For 7 crystals of space group Pnma, the formation energy, mean nearest-neighbour distance and minimum direct gap were computed with LDA. The program used was CP2K. The table summarises the results. Only the mean atomic mass is not a calculated quantity here, as it follows from the formula.

```
crystal  formation energy (eV/atom)  mean atomic mass (u)  mean nearest-neighbour distance (Å)  minimum direct gap (eV)
LaScO3                       -3.870                 46.37                                2.129                      4.1
MgGeO3                       -2.317                 28.99                                1.906                      3.3
InPO4                        -2.253                 34.96                                1.623                      3.1
InSnBr3                      -0.977                 94.65                                2.913                      1.9
Sb2S3                        -0.338                 67.94                                2.541                      1.1
Sb2Se3                       -0.213                 96.09                                2.675                      0.7
Sb2Te3                       -0.064                125.26                                2.892                      0.4
```

In this table, ranking the crystals by minimum direct gap gives precisely the opposite sequence to ranking them by formation energy. It is useful to divide the table into two groups. For the 3 crystals that contain oxygen, the mean minimum direct gap is 3.5 eV. For the other crystals it is 1.0 eV.